Formation energy and band gap of crystals of space group Imm2 that contain oxygen from calculation

Using CP2K 2026.2 with PBEsol, the formation energy and band gap were calculated for 6 crystals of space group Imm2 that contain oxygen, and the table below presents them side by side. The mean atomic mass given in the table is not a result of the calculations but follows directly from the chemical formula.

```
crystal	formation energy (eV/atom)	mean atomic mass (u)	band gap (eV)
SrCaTi2O6	-3.262	32	2.11
CrWMo2O12	-1.856	39	0.41
NaLaZr2O6	-3.237	44	3.70
KLaRu2O6	-1.723	48	0.00
SiGe3O8	-1.888	31	1.72
K4HfCO6	-2.067	37	3.41
```

Of all the crystals in the table, KLaRu2O6 has the highest formation energy, at −1.723 eV/atom, whereas SrCaTi2O6 has the lowest formation energy, at −3.262 eV/atom. On the whole, the formation energy and the band gap move in opposite directions: where the formation energy is higher, the band gap is mostly smaller, with some exceptions. NaLaZr2O6 and SrCaTi2O6 run against this tendency. NaLaZr2O6 has the higher formation energy (−3.237 eV/atom against −3.262 eV/atom), while its band gap of 3.70 eV is larger than the 2.11 eV of SrCaTi2O6.